Table of mean nearest-neighbour distance, density and formation energy for crystals of three elements

Here we list 10 crystals of three elements together with their mean nearest-neighbour distance, density and formation energy. The values are results of PBEsol calculations that we run in VASP. The column for mean atomic mass comes from the formula alone.

| crystal | mean nearest-neighbour distance (Å) | mean atomic mass (u) | density (g/cm³) | formation energy (eV/atom) |
|---|---|---|---|---|
| Mg5Ga2In (C222) | 3.025 | 46.97 | 3.803 | -0.08 |
| Ba2Si3Ge (C222) | 2.681 | 71.92 | 4.684 | -0.42 |
| SrSbBr (Fdd2) | 3.026 | 96.43 | 4.787 | -0.97 |
| Cs2TeSe4 (C2/m) | 2.799 | 101.33 | 4.877 | -0.65 |
| Mn2ZnSe4 (spinel) | 2.455 | 70.16 | 5.715 | -0.44 |
| WTeO6 (P4cc) | 1.874 | 50.93 | 6.407 | -1.53 |
| Cd5SnO6 (P31m) | 2.146 | 64.73 | 6.520 | -1.07 |
| GaIn4N5 (I-4) | 2.054 | 59.90 | 6.819 | -0.13 |
| GaInO3 (R-3c) | 1.999 | 46.51 | 7.162 | -1.71 |
| Pd2SiGe (P4/mmm) | 2.613 | 78.39 | 8.819 | -0.36 |

The mean nearest-neighbour distance ranges from 1.874 Å for WTeO6 to 3.026 Å for SrSbBr. As a rule, where the mean nearest-neighbour distance is larger, the density is lower. Compare Pd2SiGe with WTeO6: Pd2SiGe has the larger mean nearest-neighbour distance, 2.613 Å against 1.874 Å, while its density of 8.819 g/cm³ is higher than the 6.407 g/cm³ of WTeO6.